The table covers 7 point defects in crystals that contain potassium. Their defect formation energy, outward shift of the neighbours, gap between filled and empty levels and maximum shift of a host atom were obtained from calculations with r2SCAN in the unnamed code.

| crystal | crystal structure | defect | defect formation energy (eV) | mean outward shift of neighbours (Å) | gap between filled and empty levels (eV) | max. shift of a host atom (Å) |
|---|---|---|---|---|---|---|
| KPd2O3 | R-3m | O vacancy, cell of 23 atoms | 2.38 | -0.077 | 0.221 | 0.1 |
| K2SiF6 | Fm-3m | F vacancy, cell of 35 atoms | 6.62 | -0.057 | 2.233 | 0.1 |
| KBiS2 | R-3m | S vacancy, cell of 27 atoms | 2.46 | -0.034 | 1.344 | 0.2 |
| KLi4NbO5 | P-1 | O vacancy (site 4 of 5), cell of 43 atoms | 6.48 | 0.005 | 1.941 | 0.3 |
| K2GeAs2 | Ibam | K vacancy, cell of 29 atoms | 2.21 | 0.018 | 0.000 | 0.3 |
| KBe2BO3F2 | R32 | Be vacancy, cell of 35 atoms | 10.92 | 0.095 | 0.029 | 0.4 |
| K2O | antifluorite | K vacancy, cell of 47 atoms | 1.93 | 0.231 | 0.000 | 0.3 |

Across the table, the outward shift of the neighbours largely falls as the gap between filled and empty levels rises. The O vacancy in KLi4NbO5 and the O vacancy in KPd2O3 do not follow this: the O vacancy in KLi4NbO5 has the larger gap between filled and empty levels (1.941 eV against 0.221 eV), but its outward shift of the neighbours is larger (0.005 Å against -0.077 Å).